**Heat capacity at 300 K and elastic constant C12 of elemental crystals**

The table that follows gathers 9 elemental crystals together with their heat capacity at 300 K and elastic constant C12. The values are not measured but calculated, with PBEsol as implemented in VASP 6.6.1.

| crystal | structure | isobaric heat capacity at 300 K (J/(K·mol of atoms)) | C12 (GPa) |
|---|---|---|---|
| Te | P3_121 | 24.89 | 13 |
| Lu | hcp | 25.85 | 30 |
| Se | P3_121 | 24.63 | 10 |
| Ti | hcp | 24.31 | 92 |
| Al | I4/mmm | 23.85 | 55 |
| Y | fcc | 25.69 | 32 |
| Si | diamond | 19.98 | 62 |
| C | diamond | 6.30 | 142 |
| Sn | diamond | 24.26 | 32 |

I find that heat capacity at 300 K and elastic constant C12 tend to move in opposite directions: where the heat capacity at 300 K is higher, the elastic constant C12 is usually lower. A counterexample: Lu (heat capacity at 300 K 25.85 J/(K·mol of atoms), elastic constant C12 30 GPa) and Se (heat capacity at 300 K 24.63 J/(K·mol of atoms), elastic constant C12 10 GPa). The heat capacity at 300 K of Lu is higher, yet its elastic constant C12 is higher.